I ran PW91 calculations in VASP for 9 crystals that contain sulfur, and the table collects the resulting density and volume per atom. The mean atomic mass is not a result of the calculations. I read it off the formula.

\begin{tabular}{lrrrr}
\hline
crystal & structure & density (g/cm³) & volume per atom (Å³) & mean atomic mass (u) \\
\hline
BaS & rock salt & 4.19 & 33.5 & 84.7 \\
PbS & rock salt & 7.34 & 27.1 & 119.6 \\
HgS & zinc blende & 7.14 & 27.1 & 116.3 \\
CdS & wurtzite & 4.59 & 26.1 & 72.2 \\
ZnS & wurtzite & 4.01 & 20.2 & 48.7 \\
ZnS & zinc blende & 4.01 & 20.2 & 48.7 \\
TlCu2S2 & I4/mmm & 6.88 & 19.1 & 79.1 \\
VS2 & CdI2 type & 3.39 & 18.8 & 38.4 \\
ScS & rock salt & 3.59 & 17.8 & 38.5 \\
\hline
\end{tabular}

Crystals with a larger volume per atom mostly turn out to have a higher mean atomic mass as well. The rule does not hold for BaS compared with PbS. Its volume per atom is larger (33.5 Å³ versus 27.1 Å³), but its mean atomic mass is lower (84.7 u versus 119.6 u). If I sort the table by volume per atom, BaS comes out on top at 33.5 Å³ and ScS at the bottom at 17.8 Å³.